## Results for crystals that contain niobium (density and Poisson's ratio)

What follows are calculated density and Poisson's ratio for 16 crystals that contain niobium. I did the calculations in the chgnet package at the CHGNet 0.3.0 level. The column with the mean atomic mass is taken from the formula, not from the calculations.

```
crystal,density (g/cm³),Poisson's ratio,mean atomic mass (u)
NbIr3 (Cu3Au type),18.253,0.42,167
NbAs (I4_1md),7.799,0.41,84
NbGe2 (P6_222),7.972,0.40,79
Ta2NbVO8 (Cmm2),7.244,0.37,53
Hf2TiNbO8 (P2),6.430,0.42,52
Hf2TiNbO8 (Cm),6.173,0.40,52
Sr2NbSnO6 (P4/mmm),5.809,0.33,48
TaNbVMoO8 (Cmm2),6.283,0.36,46
SrNbO3 (cubic perovskite),5.556,0.35,46
TaNb2VO8 (P-1),6.213,0.37,45
TaNbV2O8 (P-1),6.025,0.36,42
HfTi2NbO8 (Cmmm),5.894,0.34,41
HfTi2NbO8 (C2/m),5.889,0.34,41
Li2NbSbO6 (R-3),4.908,0.27,32
LiNbO3 (R3c),4.398,0.30,30
Li2NbVO6 (R3),4.028,0.26,25
```

There is a loose tendency for crystals with a higher density to have a higher Poisson's ratio too. An exception I noticed is NbGe2: its density of 7.972 g/cm³ is above the 6.430 g/cm³ of Hf2TiNbO8 (P2), but its Poisson's ratio, 0.40, is lower than the 0.42 I get for Hf2TiNbO8 (P2). I see this again for Ta2NbVO8 against Hf2TiNbO8 (Cm). The values of 7.244 g/cm³ and 6.173 g/cm³ make Ta2NbVO8 the one with the higher density, whereas its Poisson's ratio, at 0.37, is lower than the value for Hf2TiNbO8 (Cm), 0.40. Among the 3 crystals that contain lithium, the mean Poisson's ratio is 0.28, compared with 0.37 for the remaining ones.